### Crystals that contain aluminium: minimum optical phonon frequency and elastic constant C12

The following table holds calculated minimum optical phonon frequency and elastic constant C12 for 6 crystals that contain aluminium. VASP was used with r2SCAN for all of them.

```
crystal            min. optical phonon at Γ (cm⁻¹)  C12 (GPa)
BaAlSi (P-6m2)                               117.9      31.67
AlInSbP (R3m)                                 55.1      38.40
AlBP2 (R3m)                                  146.4      48.45
AlB2 (P6/mmm)                                302.6     102.73
TaAl3 (I4/mmm)                               164.3     103.10
AlGaNi2 (Heusler)                            165.8     160.70
```

- The minimum optical phonon frequency and the elastic constant C12 tend to rise together. There may be exceptions.
- An exception is BaAlSi. Its minimum optical phonon frequency of 117.9 cm⁻¹ is higher than the 55.1 cm⁻¹ of AlInSbP. Its elastic constant C12 of 31.67 GPa is lower than the 38.40 GPa of AlInSbP.
- A similar minimum optical phonon frequency does not mean a similar elastic constant C12. TaAl3 and AlGaNi2 show this. Their minimum optical phonon frequencies are 164.3 cm⁻¹ and 165.8 cm⁻¹, their elastic constants C12 103.10 GPa and 160.70 GPa.
- The highest minimum optical phonon frequency in the table belongs to AlB2, at 302.6 cm⁻¹. The lowest belongs to AlInSbP, at 55.1 cm⁻¹.